# Comparing crystals that contain barium by band gaps

Below you will find 10 crystals that contain barium. Their band gaps were calculated with PBEsol, and FLEUR was the program used. For the geometry, the structures were taken as relaxed earlier with r2SCAN. The mean atomic mass in the table is not a calculated result. It follows directly from the chemical formula.

| crystal | mean atomic mass (u) | band gap (eV) |
|---|---|---|
| BaSrPb4 (P2/m) | 176 | 0.000 |
| BaSi2 (P4_332) | 64 | 0.000 |
| BaAuSi2Ge (I4mm) | 93 | 0.000 |
| BaAlGa (P-6m2) | 78 | 0.000 |
| BaAlPb (P-6m2) | 124 | 0.000 |
| BaLiF3 (cubic perovskite) | 40 | 6.596 |
| BaTiO3 (Amm2) | 47 | 2.242 |
| Ba2SrTi3O9 (Cmmm) | 43 | 1.770 |
| BaSrZrSnO6 (F-43m) | 53 | 4.232 |
| Ba2HfTiO6 (P4/mmm) | 60 | 1.823 |

One trend stands out: when the mean atomic mass is higher, the band gap is in most cases smaller. Looking closely, BaSrZrSnO6 and Ba2SrTi3O9 do not fit the pattern. The mean atomic mass is 53 u for BaSrZrSnO6 and 43 u for Ba2SrTi3O9, while the band gap is 4.232 eV for BaSrZrSnO6 and 1.770 eV for Ba2SrTi3O9, so the band gap of BaSrZrSnO6 is larger.